Films that contain nitrogen: work function and density of states near the Fermi level

The table below lists the work function and density of states near the Fermi level of 8 films that contain nitrogen. All values were calculated with LDA in SIESTA. The crystal structures used here had been relaxed beforehand with a different method, PBE.

```
crystal        crystal structure    film  work function (eV)  DOS within 0.2 eV of the Fermi level (states/eV per atom)
TaWN2(11-20)               P-6m2   4.4 Å               4.074                                                      0.815
TaNbN2(11-20)              P-6m2   4.4 Å               3.846                                                      0.836
HfTiN2(001)                 Pmmn  10.5 Å               3.258                                                      0.417
TiNbN2(001)             I4_1/amd   8.7 Å               3.239                                                      0.504
TiWN(11-20)                 P3m1   4.5 Å               3.169                                                      0.663
ZrHfWN3(010)                Imm2   8.9 Å               2.819                                                      0.378
ZrN(001)               rock salt   4.6 Å               2.281                                                      0.457
Zr2HfN3(001)              I4/mmm  13.7 Å               2.243                                                      0.320
```

On the whole, the density of states near the Fermi level tends to be higher where the work function is larger. An exception is HfTiN2(001): its work function is larger than that of TiWN(11-20) (3.258 eV against 3.169 eV), yet its density of states near the Fermi level is lower (0.417 states/eV per atom against 0.663 states/eV per atom). The work function ranges from 2.243 eV for Zr2HfN3(001) up to 4.074 eV for TaWN2(11-20). If the table is split, the 3 crystals that contain zirconium give a mean work function of 2.448 eV, and the remaining crystals give 3.517 eV.